# A computational survey of mean nearest-neighbour distance and surface energy in films with (110) faces that contain platinum

Using MACE at the MACE-MPA-0 level, we have calculated the mean nearest-neighbour distance and surface energy of 19 films with (110) faces that contain platinum. The results are collected in the table below.

```
crystal           crystal structure    film  mean nearest-neighbour distance (Å)  surface energy (J/m²)
PtS2(110)                      Pa-3  10.3 Å                               2.2635                   0.04
Al3CoNiPt(110)                 C2/m   4.9 Å                               2.4175                   1.59
Al2NiPt(110)                   Pmmm   8.5 Å                               2.5079                   1.22
MnFeNiPt(110)                  P4mm   7.6 Å                               2.5165                   1.93
GaPt(110)                     P2_13   3.5 Å                               2.5221                   0.99
NiCu2Pt(110)                   Pmm2   4.2 Å                               2.5385                   1.39
Al5NiPt2Ru2(110)               P4mm   6.5 Å                               2.5402                   1.56
MnGaFePt(110)                 F-43m   6.3 Å                               2.5524                   1.53
AlCoAgPt(110)                 F-43m   4.3 Å                               2.5828                   1.05
CoNiPt2(110)                   Pmmm   8.7 Å                               2.5875                   1.77
Ni2PdPt(110)                   Pmmm   6.5 Å                               2.5934                   1.63
FeCo2Pt3(110)                P4/mmm   5.6 Å                               2.6132                   2.06
AlPt(110)                    P4/mmm   9.0 Å                               2.6162                   0.83
Li2PtSb(110)                  F-43m  13.5 Å                               2.6461                   0.62
ZnPt(110)                    P4/mmm  12.2 Å                               2.6630                   1.46
FePt(110)                    P4/mmm   5.7 Å                               2.6726                   2.06
Mg2AgPt(110)                 P4/mmm   6.6 Å                               2.7341                   0.95
PdPt(110)                    P4/mmm  13.6 Å                               2.7585                   1.92
ScInPdPt(110)                 F-43m   9.2 Å                               2.7714                   1.01
```

Among the 4 crystals that contain iron, the mean surface energy is 1.90 J/m². The remaining crystals have a mean of 1.20 J/m². Within this set, the mean nearest-neighbour distance shows no evident dependence on the surface energy.